Calculated c-axis products of resistivity and mean free path of crystals of space group R3m

The table lists the c-axis products of resistivity and mean free path of 16 crystals of space group R3m, calculated with PBE in VASP. The mean atomic mass is not a result of the calculations but follows directly from the formula.

| crystal | mean atomic mass (u) | c-axis product of resistivity and mean free path (×10⁻¹⁶ Ω m²) |
|---|---|---|
| Al3NiAg | 49.50 | 9.04 |
| Co2Cu2Pt | 88.01 | 9.09 |
| Al2CoCu | 44.11 | 9.23 |
| TiWMoC2 | 70.34 | 9.28 |
| CoNi2Pt | 92.85 | 9.28 |
| Al3CoAg | 49.55 | 9.46 |
| Al3CuAg | 50.47 | 10.01 |
| TiAl2Co | 40.19 | 11.01 |
| AlCoNi2 | 50.83 | 11.96 |
| TiMoC | 51.94 | 12.01 |
| TiCrC | 37.29 | 12.74 |
| AlCu3Pt | 82.54 | 14.44 |
| HfTiC | 79.46 | 19.49 |
| NbCrCN | 42.73 | 24.45 |
| VWCO | 65.70 | 88.68 |
| Ga2AsN | 57.09 | 107.40 |

The mean atomic mass does not follow the c-axis product of resistivity and mean free path in any recognisable way within this table.

The calculations say nothing about whether each of these crystals can be made. Some of them have so far existed only on paper.